### Longitudinal speed of sound and elastic constant C11 for a set of crystals of space group P6_3/mmc

For 18 crystals of space group P6_3/mmc, the table gives longitudinal speed of sound and elastic constant C11. The values come from PET-MAD-S 1.6 calculations run in UPET.

```
crystal    longitudinal speed of sound (km/s)  C11 (GPa)
NaAuAs                                  2.970     116.77
HfNbN2                                  6.170     391.10
Ga2Mo                                   5.097     183.27
InCuO2                                  5.348     177.24
Sc2Ga                                   5.675     147.68
BaIn2P2                                 4.300      92.00
GaInS3                                  5.196     113.91
NaAuTe                                  2.641      93.37
Li2MgPb                                 3.549      78.46
Ta2CS                                   5.151     303.85
Mg3Sn                                   4.412      74.26
V4SiC3                                  8.691     398.88
TiNb2AlC2                               7.802     366.10
TiAlMo2C2                               7.046     309.42
NaCuAs                                  3.971     114.69
NaAgAs                                  3.765     118.67
Al                                      6.769     139.07
ZrHfN2                                  6.424     418.82
```

Crystals with a higher longitudinal speed of sound mostly have a higher elastic constant C11 as well. Compare Mg3Sn with NaAuAs. Mg3Sn has the higher longitudinal speed of sound, 4.412 km/s against 2.970 km/s, and still its elastic constant C11 of 74.26 GPa is lower than the 116.77 GPa of NaAuAs.